Table of density, elastic constant C13 and elastic constant C44: crystals that contain tantalum

The density, elastic constant C13 and elastic constant C44 of 12 crystals that contain tantalum were computed in UPET 0.3.1 at the PET-MAD-S 1.6 level and are listed here.

| crystal | structure | density (g/cm³) | C13 (GPa) | C44 (GPa) |
|---|---|---|---|---|
| TaVAl6 | P4/mmm | 5.4 | 47.4 | 104 |
| TaGe | I4_1md | 11.9 | 101.7 | 133 |
| TaSi | I4_1md | 10.3 | 103.9 | 113 |
| TaNbS8 | P422 | 4.7 | 9.8 | 45 |
| TiTa5Al2C4 | P3m1 | 11.1 | 120.4 | 156 |
| ScTaP2 | P-6m2 | 6.9 | 89.3 | 107 |
| Ta2Mo5 | I4/mmm | 12.2 | 108.9 | 89 |
| ScTaC2 | R-3m | 8.8 | 112.7 | 176 |
| TaP | P-62m | 9.8 | 108.9 | 90 |
| TaNb3N4 | P-6m2 | 10.0 | 74.4 | 179 |
| TaRuGe | P4/nmm | 12.3 | 144.4 | 91 |
| HfTa2NbC4 | R3m | 12.4 | 174.4 | 203 |

The density and the elastic constant C13 mostly rise together across the table. TaGe and ScTaC2 run against this tendency: TaGe has the higher density (11.9 g/cm³ against 8.8 g/cm³), yet its elastic constant C13 is lower, 101.7 GPa against 112.7 GPa. HfTa2NbC4 has the highest density, 12.4 g/cm³, while TaNbS8 has the lowest, 4.7 g/cm³.